For 9 films that contain selenium, the table gives the work function and density of states near the Fermi level as calculated with PBE in GPAW. The geometries used here were relaxed with PBEsol beforehand.

| crystal | crystal structure | film | work function (eV) | DOS within 0.2 eV of the Fermi level (states/eV per atom) |
|---|---|---|---|---|
| ScSe(001) | rock salt | 5.4 Å | 3.4 | 0.520 |
| AuSe(010) | C2/m | 3.7 Å | 3.7 | 0.227 |
| SnTeSe(11-20) | P3m1 | 4.1 Å | 4.5 | 0.687 |
| VSe(10-10) | NiAs type | 15.8 Å | 4.5 | 0.983 |
| TiSe(100) | – | 10 Å, Se at the surface | 4.7 | 0.797 |
| Ti3Se2S(100) | – | 10 Å, S at the surface | 4.7 | 0.800 |
| CdSe(110) | rock salt | 9.9 Å | 4.8 | 0.202 |
| CuSe2(100) | Pnnm | 12.4 Å | 5.0 | 0.478 |
| Ti3BSe2(100) | – | 10 Å, B at the surface | 5.0 | 0.689 |

Of all entries, VSe(10-10) has the highest density of states near the Fermi level (0.983 states/eV per atom) and CdSe(110) the lowest density of states near the Fermi level (0.202 states/eV per atom). The density of states near the Fermi level says little about the work function in this set of crystals.